The table below lists mean nearest-neighbour distances for 12 crystals that contain indium, calculated with LDA in ABINIT 10.8.3. The mean atomic mass needs no calculation. It is fixed by the formula.

| crystal | structure | mean atomic mass (u) | mean nearest-neighbour distance (Å) |
|---|---|---|---|
| ScAl2In3N6 | P31m | 43.95 | 1.9649 |
| GaIn3N4 | P-4m2 | 58.78 | 2.0671 |
| In3P2N | I-4m2 | 70.07 | 2.3545 |
| GaInP2 | P-4m2 | 61.62 | 2.3943 |
| Ga2InAs2P | P3m1 | 72.51 | 2.4139 |
| GaInAs2 | P-4m2 | 83.60 | 2.4861 |
| In3AsP2 | P3m1 | 80.22 | 2.5344 |
| In2AsP | P-4m2 | 83.88 | 2.5507 |
| In3As2P | I-4m2 | 87.55 | 2.5703 |
| AlIn2Sb2As | P3m1 | 95.84 | 2.6109 |
| InSb | wurtzite | 118.29 | 2.7896 |
| YInCu2 | Heusler | 82.70 | 2.7962 |

Mean nearest-neighbour distance is largest for YInCu2 (2.7962 Å) and smallest for ScAl2In3N6 (1.9649 Å). Mean atomic mass and mean nearest-neighbour distance tend to rise together: where mean atomic mass is higher, mean nearest-neighbour distance is usually larger. An exception: In3As2P has a mean atomic mass of 87.55 u against 82.70 u for YInCu2, so the higher value, but a mean nearest-neighbour distance of 2.5703 Å against 2.7962 Å, which is smaller.